We consider 12 point defects in crystals that contain sulfur. Their change in volume per atom, distance to the site's neighbours and maximum gap near the Fermi level were calculated at the PBEsol level with VASP and are listed in the table.

| crystal | crystal structure | defect | change in volume (%) | mean distance to neighbours (Å) | max. gap near the Fermi level (eV) |
|---|---|---|---|---|---|
| Al2CdS4 | spinel | 6.25% Mg | 0.547 | 2.5569 | 2.424 |
| ZnS | zinc blende | Br-doped, cell of 32 atoms | 3.214 | 2.6333 | 1.946 |
| Na2Zn2S3 | P2_1/c | Mg-doped, cell of 28 atoms | 0.282 | 2.4710 | 1.884 |
| MgAl2Se2S2 | I4_1md | 12.5% Cl | 0.964 | 2.6754 | 1.614 |
| MgIn2S4 | I4_1/amd | Se-doped, cell of 28 atoms | 0.921 | 2.6663 | 1.548 |
| Rb2Pt3S4 | Fmmm | Cs-doped, cell of 36 atoms | 1.002 | 3.7955 | 1.359 |
| MgS | NiAs type | Mn-doped, cell of 36 atoms | −0.267 | 2.5774 | 1.272 |
| Al2Hg3S6 | R3 | Mg-doped, cell of 33 atoms | −0.149 | 2.4741 | 1.095 |
| CdS | zinc blende | P-doped, cell of 32 atoms | 0.046 | 2.4800 | 0.868 |
| ZnCd3SeS3 | Ima2 | Au-doped, cell of 32 atoms | 0.636 | 2.4752 | 0.568 |
| Zn2CdHgS4 | R3m | 25% P | −0.761 | 2.3878 | 0.307 |
| CaHgSO | P6_3mc | In-doped, +1.6% biaxial strain in the (0001) plane, cell of 32 atoms | 0.133 | 2.2150 | 0.296 |

The values of the distance to the site's neighbours span a range between In-doped CaHgSO, at 2.2150 Å, and Cs-doped Rb2Pt3S4, at 3.7955 Å. In general, the distance to the site's neighbours is larger where the change in volume per atom is larger, with some exceptions. Mg-doped Na2Zn2S3 runs against this trend. Its change in volume per atom is larger than that of Mn-doped MgS (0.282 % against −0.267 %), yet its distance to the site's neighbours is smaller (2.4710 Å against 2.5774 Å). A mean distance to the site's neighbours of 2.3590 Å is found for the 3 crystals that contain mercury, compared with 2.7034 Å for the rest.